## Silicon interstitials, calculated defect formation energy and maximum shift of a host atom

The table lists defect formation energy and maximum shift of a host atom for 14 silicon interstitials, calculated with PET-MAD-S 1.6 in UPET.

```
crystal     crystal structure                                                                       defect  defect formation energy (eV)  max. shift of a host atom (Å)
SiC                    P6_3mc                                            Si interstitial, cell of 33 atoms                          10.4                           0.18
SiGe5                    Imm2  Si interstitial, −0.75% biaxial strain in the (001) plane, cell of 55 atoms                           4.0                           0.10
Si4Ge                      Cm                                            Si interstitial, cell of 31 atoms                           4.0                           0.08
Si3Ge                    Cmcm                                            Si interstitial, cell of 33 atoms                           3.9                           0.12
ScNbSi2                Pmc2_1                                            Si interstitial, cell of 33 atoms                           3.9                           0.35
Si4GeC3                 P-43m                                            Si interstitial, cell of 65 atoms                           3.5                           1.87
Si5GeSn2                P-42m                                            Si interstitial, cell of 33 atoms                           3.3                           0.09
Si3Ge4Sn                 P3m1                                            Si interstitial, cell of 33 atoms                           3.1                           1.94
SiGeS4                    I-4                                            Si interstitial, cell of 31 atoms                           2.5                           1.82
CaSi2                    R-3m                                            Si interstitial, cell of 25 atoms                           2.4                           1.31
TaSiC2                   P3m1                                            Si interstitial, cell of 37 atoms                           2.2                           2.12
SiPb6O8                P6_3mc                                            Si interstitial, cell of 31 atoms                           0.8                           0.90
Sr2Cu2SiGe               Pmm2                                            Si interstitial, cell of 25 atoms                           0.7                           2.61
LaYSi                  I4/mmm                                            Si interstitial, cell of 31 atoms                           0.1                           1.79
```

- Of the crystals listed, the Si interstitial in Sr2Cu2SiGe has the largest maximum shift of a host atom (2.61 Å) and the Si interstitial in Si4Ge the smallest maximum shift of a host atom (0.08 Å).
- In most cases, the maximum shift of a host atom decreases as the defect formation energy increases.
- One exception is the Si interstitial in Si4GeC3 compared with the Si interstitial in SiPb6O8: its defect formation energy is higher (3.5 eV against 0.8 eV), but its maximum shift of a host atom is larger (1.87 Å against 0.90 Å).

All defects are neutral. Their energies refer to exchange of atoms with the pure elements.